**Calculated Debye temperature, Young's modulus, Poisson's ratio and volume per atom across crystals of space group Pmm2**

The table lists 13 crystals of space group Pmm2. For each one it gives the Debye temperature, Young's modulus, Poisson's ratio and volume per atom. All values were calculated with PBEsol in VASP 6.6.1.

| crystal | elastic Debye temperature (K) | Young's modulus (GPa) | Poisson's ratio | volume per atom (Å³) |
|---|---|---|---|---|
| GaBAsP | 515.43 | 180.97 | 0.22 | 16.6 |
| CdHgTeSe | 151.77 | 38.15 | 0.36 | 31.5 |
| Re3Mo | 352.70 | 331.48 | 0.35 | 14.8 |
| LiScTeS | 327.96 | 77.93 | 0.26 | 21.7 |
| Zn4Te3S | 244.63 | 67.01 | 0.30 | 25.6 |
| HfTi2MoN4 | 662.35 | 418.55 | 0.27 | 9.9 |
| Ga4SbAs2P | 328.01 | 103.67 | 0.24 | 23.3 |
| TiAl3 | 586.76 | 166.11 | 0.23 | 15.9 |
| SnPbSeS | 211.31 | 63.15 | 0.28 | 26.5 |
| NiIrSi2 | 449.84 | 262.11 | 0.30 | 12.4 |
| BaSn2PbO6 | 439.45 | 206.99 | 0.25 | 14.0 |
| ZrHfSeO3 | 277.09 | 79.53 | 0.30 | 15.6 |
| AlGaBiP | 261.62 | 75.76 | 0.28 | 25.5 |

The volume per atom ranges from 9.9 Å³ for HfTi2MoN4 up to 31.5 Å³ for CdHgTeSe. There is a clear trend. A larger volume per atom tends to come with a lower Young's modulus. A few crystals may break it. Not every crystal fits. GaBAsP has a larger volume per atom than ZrHfSeO3, 16.6 Å³ against 15.6 Å³. Yet its Young's modulus is higher, 180.97 GPa against 79.53 GPa. Group the crystals by whether they contain tellurium. The 3 that do have a mean volume per atom of 26.3 Å³. The others have 17.4 Å³.